## Maximum atomic spin moment and density of states near the Fermi level in point defects in crystals that contain nickel

Below are maximum atomic spin moment and density of states near the Fermi level for 13 point defects in crystals that contain nickel. All values come from PBEsol calculations run in VASP.

| crystal | crystal structure | defect | max. spin moment of an atom (μB) | DOS within 0.4 eV of the Fermi level (states/eV per atom) |
|---|---|---|---|---|
| MnNi4Pd2Pt | P4mm | Ir-doped, cell of 32 atoms | 3.4 | 1.4 |
| Co3Ni4Pt | P4/mmm | 25% Cu | 1.7 | 1.2 |
| Co2NiMo2 | I4/mmm | Zn-doped, cell of 25 atoms | 1.0 | 1.2 |
| In2Ni9Sb | P4/mmm | In vacancy, cell of 47 atoms | 0.4 | 1.1 |
| NiMoSi | half-Heusler | 25% Ga | 0.9 | 1.1 |
| Fe7Ni | Cmmm | Ni vacancy, cell of 31 atoms | 2.5 | 1.0 |
| CoNiCu4 | R-3m | Pd-doped, cell of 24 atoms | 1.5 | 1.0 |
| Fe2Co3Ni3 | P-4m2 | 8.33% Li | 2.7 | 0.9 |
| InFeNi6 | P4/mmm | 4.17% Co | 2.8 | 0.9 |
| Fe3NiB2 | Cmcm | Zn-doped, cell of 24 atoms | 1.8 | 0.8 |
| MnNi | CsCl type | Pd-doped, cell of 32 atoms | 3.5 | 0.8 |
| CdNi3O4 | Pm-3m | Ni-on-Cd antisite, cell of 32 atoms | 1.5 | 0.6 |
| Al2NiO4 | spinel | Zn-doped, cell of 28 atoms | 1.6 | 0.3 |

No crystal in the table exceeds the maximum atomic spin moment of Pd-doped MnNi, 3.5 μB, and none falls below that of the In vacancy in In2Ni9Sb, 0.4 μB. No consistent trend connects the maximum atomic spin moments to the densities of states near the Fermi level in this set.